# Point defects in crystals that contain titanium: defect formation energy, maximum gap near the Fermi level and maximum shift of a host atom

The table lists defect formation energy, maximum gap near the Fermi level and maximum shift of a host atom for 8 point defects in crystals that contain titanium. All values were obtained from PBE calculations in CP2K 2026.2.

```
crystal,crystal structure,defect,defect formation energy (eV),max. gap near the Fermi level (eV),max. shift of a host atom (Å)
ZrTi2GeO8,Pm,"O vacancy (site 4 of 8), cell of 23 atoms",3.046,2.152,1.3
Zr2HfTiO8,P-42m,"O vacancy (4-fold site), cell of 23 atoms",5.518,2.350,0.1
Cs4TiGeCl12,R-3m,"O interstitial, cell of 37 atoms",0.442,1.974,1.1
ZrTiPb2O6,Pmm2,"Pb vacancy, cell of 29 atoms",3.953,1.913,0.8
TiO2,Pnma,"O vacancy (2-fold site), cell of 23 atoms",5.786,2.705,0.4
HfTiPb2O6,Pmm2,"O vacancy (next to 1 Hf and 1 Ti), cell of 39 atoms",4.849,1.322,0.2
Hf3TiO8,I-42m,"O vacancy (3-fold site), cell of 23 atoms",5.949,2.280,0.2
PbTiO3,P4mm,"Ti interstitial, cell of 31 atoms",0.790,1.499,0.9
```

A higher defect formation energy mostly goes with a smaller maximum shift of a host atom, though not in every case. For the O vacancy in TiO2 and the O vacancy in HfTiPb2O6, the trend is reversed: 5.786 eV against 4.849 eV in defect formation energy, but 0.4 Å against 0.2 Å in maximum shift of a host atom, so the maximum shift of a host atom of the O vacancy in TiO2 is larger.

A mean defect formation energy of 5.439 eV is found for the 3 crystals that contain hafnium. The remaining crystals average 2.803 eV. Among all entries, the O vacancy in Hf3TiO8 has the highest defect formation energy at 5.949 eV, while the O interstitial in Cs4TiGeCl12 has the lowest at 0.442 eV.

Here the defects carry no charge, and their energies assume atoms are exchanged with the pure elements.